## Crystals of space group Imm2 that contain carbon with their computed bulk modulus, volume per atom and shear modulus

This entry collects 7 crystals of space group Imm2 that contain carbon. For each one, the bulk modulus, volume per atom and shear modulus were calculated with PET-OMAD-S, and the runs were done in UPET.

\begin{tabular}{lrrr}
\hline
crystal & bulk modulus (GPa) & volume per atom (Å³) & shear modulus (GPa) \\
\hline
Si9C & 99.3 & 17.6 & 59.7 \\
Si4Ge3SnC2 & 103.3 & 17.2 & 53.0 \\
Zr2Hf2CN3 & 242.3 & 11.8 & 152.6 \\
TiRuMo2CN & 231.9 & 11.8 & 112.5 \\
Hf2TaNbC4 & 259.8 & 11.5 & 163.6 \\
HfTaNbC3 & 272.4 & 11.3 & 156.8 \\
Ti2WCN2 & 281.5 & 9.7 & 162.0 \\
\hline
\end{tabular}

As a rough rule in this set, the larger the volume per atom, the lower the bulk modulus, with some pairs breaking the pattern. Of all entries, Si9C has the largest volume per atom (17.6 Å³) and Ti2WCN2 has the smallest volume per atom (9.7 Å³).